## Carbon interstitials and their calculated maximum shift of a host atom and maximum atomic spin moment

In the table below are the maximum shift of a host atom and maximum atomic spin moment of 11 carbon interstitials. These values were not taken from elsewhere but calculated by us with PBE in VASP.

| crystal | crystal structure | defect | max. shift of a host atom (Å) | max. spin moment of an atom (μB) |
|---|---|---|---|---|
| Si5SnC6 | P3m1 | C interstitial, cell of 37 atoms | 0.75 | 0.369 |
| Si4SnC5 | P3m1 | C interstitial, cell of 31 atoms | 0.62 | 0.369 |
| Fe | I4/mmm | C interstitial, cell of 33 atoms | 0.14 | 1.819 |
| MnB2 | P6/mmm | C interstitial, cell of 25 atoms | 0.36 | 1.947 |
| Fe3N | P6_322 | C interstitial, cell of 25 atoms | 0.08 | 2.149 |
| CoCO3 | R-3c | C interstitial, cell of 41 atoms | 0.75 | 2.571 |
| FeCoNi | I4mm | C interstitial, cell of 28 atoms | 0.12 | 2.651 |
| CrPdO2 | R-3m | C interstitial, cell of 29 atoms | 0.14 | 2.752 |
| Cr4AlCuS8 | F-43m | C interstitial, cell of 29 atoms | 0.90 | 2.899 |
| MnNi3 | Cu3Au type | C interstitial, cell of 33 atoms | 0.08 | 3.317 |
| MnS | I-4m2 | C interstitial, +2% biaxial strain in the (001) plane, cell of 33 atoms | 0.66 | 4.189 |

On average, the maximum atomic spin moment is 1.103 μB among the 3 crystals that contain carbon, compared with 2.715 μB among the rest of the table. We see no clear relation between the maximum atomic spin moment and the maximum shift of a host atom in this table.